For 13 crystals that contain antimony we calculated formation energy, density and mean nearest-neighbour distance with PET-MAD-S 1.6+D3(BJ), using UPET 0.3.1, and collected the results in the table.

| crystal | formation energy (eV/atom) | density (g/cm³) | mean nearest-neighbour distance (Å) |
|---|---|---|---|
| AuSbS3 (C2/c) | -0.14 | 6.13 | 2.433 |
| Bi3SbTe3Se2S (Cm) | -0.30 | 7.09 | 2.884 |
| Bi2Sb2TeSe3S2 (Pm) | -0.34 | 6.46 | 2.788 |
| InSbSe3 (R3m) | -0.49 | 6.09 | 2.763 |
| GaSb (wurtzite) | -0.20 | 5.59 | 2.642 |
| AlGa3Sb3As (R3m) | -0.28 | 5.22 | 2.566 |
| Al4B4SbAs3N4 (P-6m2) | -0.19 | 3.50 | 1.887 |
| AlB5Sb3N3 (C2) | 0.13 | 3.70 | 1.690 |
| AlSbAsP (P3m1) | -0.13 | 3.85 | 2.476 |
| In2BiSbTe6 (Cm) | -0.32 | 6.86 | 2.963 |
| Ga3InSb4 (P3m1) | -0.19 | 5.63 | 2.662 |
| Sb2Se3 (R-3m) | -0.29 | 5.90 | 2.830 |
| In2SbP (P-4m2) | -0.23 | 5.37 | 2.636 |

The formation energy and the mean nearest-neighbour distance tend to move in opposite directions: a higher formation energy usually comes with a smaller mean nearest-neighbour distance. The tendency does not hold for Bi3SbTe3Se2S and InSbSe3. The formation energy of Bi3SbTe3Se2S is higher, at -0.30 eV/atom against -0.49 eV/atom, but its mean nearest-neighbour distance is larger: 2.884 Å against 2.763 Å. Of all entries, In2BiSbTe6 has the largest mean nearest-neighbour distance (2.963 Å) and AlB5Sb3N3 the smallest mean nearest-neighbour distance (1.690 Å).